## Computed density and longitudinal speed of sound across crystals that contain aluminium

For this table we calculated the density and longitudinal speed of sound of 11 crystals that contain aluminium, using PBEsol+D3 as implemented in SIESTA.

```json
[
  {"crystal": "AlTlSe2 (I4/mcm)", "density (g/cm³)": 6.4, "longitudinal speed of sound (km/s)": 3.1},
  {"crystal": "AlAgS2 (I-42d)", "density (g/cm³)": 4.0, "longitudinal speed of sound (km/s)": 5.1},
  {"crystal": "AlGaTl2Se4 (I-42m)", "density (g/cm³)": 6.8, "longitudinal speed of sound (km/s)": 3.1},
  {"crystal": "AlN (wurtzite)", "density (g/cm³)": 3.3, "longitudinal speed of sound (km/s)": 10.5},
  {"crystal": "AlN (NiAs type)", "density (g/cm³)": 4.0, "longitudinal speed of sound (km/s)": 11.2},
  {"crystal": "GaAlN2 (P3m1)", "density (g/cm³)": 4.8, "longitudinal speed of sound (km/s)": 8.6},
  {"crystal": "InAlN2 (P-4m2)", "density (g/cm³)": 5.5, "longitudinal speed of sound (km/s)": 6.8},
  {"crystal": "AlN (rock salt)", "density (g/cm³)": 4.1, "longitudinal speed of sound (km/s)": 12.0},
  {"crystal": "Al2AgAuS4 (I-4)", "density (g/cm³)": 5.0, "longitudinal speed of sound (km/s)": 4.6},
  {"crystal": "Al2SbAs (P3m1)", "density (g/cm³)": 4.0, "longitudinal speed of sound (km/s)": 5.2},
  {"crystal": "GaAlSb2 (P3m1)", "density (g/cm³)": 4.9, "longitudinal speed of sound (km/s)": 4.4}
]
```

If you split the table, the 5 crystals that contain nitrogen come to a mean longitudinal speed of sound of 9.8 km/s, compared with 4.2 km/s for the rest. The longitudinal speed of sound mostly runs against the density: when the density is higher, the longitudinal speed of sound is usually lower. One exception is GaAlN2. Its density is higher than that of AlAgS2 (4.8 g/cm³ against 4.0 g/cm³), yet its longitudinal speed of sound is higher (8.6 km/s against 5.1 km/s).